Maximum atomic spin moment, gap between filled and empty levels and substitution energy of carbon-doped crystals

Calculations with PBE in VASP give the maximum atomic spin moment, gap between filled and empty levels and substitution energy of 11 carbon-doped crystals, collected in the table below.

```
crystal     crystal structure                     defect  max. spin moment of an atom (μB)  gap between filled and empty levels (eV)  substitution energy (eV)
Zr3Hf3N4O6                 Cm  C-doped, cell of 32 atoms                              0.27                                     0.170                      4.32
ScGa2N3                P6_3mc  C-doped, cell of 48 atoms                              0.33                                     0.182                      3.30
AlBN2                     R3m  C-doped, cell of 32 atoms                              0.29                                     0.000                      3.36
HfGe5N8                    Pm  C-doped, cell of 28 atoms                              0.39                                     0.661                      2.33
Si3N4                  P6_3/m  C-doped, cell of 42 atoms                              0.36                                     0.900                      3.34
ScAl2N3                 P-3m1  C-doped, cell of 36 atoms                              0.23                                     0.000                      4.52
Ti4SN4O                    Cm  C-doped, cell of 30 atoms                              0.26                                     0.500                      3.78
ZnSiN2                    R3m  C-doped, cell of 28 atoms                              0.20                                     0.000                      3.18
Ge2SiN4                 I-42d  C-doped, cell of 28 atoms                              0.36                                     0.912                      2.39
Al2Ga3InN6               P3m1  C-doped, cell of 36 atoms                              0.26                                     0.000                      3.00
V3Sb3N8                    R3  C-doped, cell of 28 atoms                              0.24                                     0.168                      2.88
```

By and large, the larger the maximum atomic spin moment, the larger the gap between filled and empty levels. C-doped AlBN2 and C-doped Ti4SN4O go against this tendency. C-doped AlBN2 has the larger maximum atomic spin moment (0.29 μB against 0.26 μB), yet its gap between filled and empty levels is smaller than that of C-doped Ti4SN4O: 0.000 eV compared with 0.500 eV. C-doped HfGe5N8 tops the list for maximum atomic spin moment with 0.39 μB, while C-doped ZnSiN2 comes last with 0.20 μB.

All defects here are neutral, and their energies refer to atoms exchanged with the pure elements.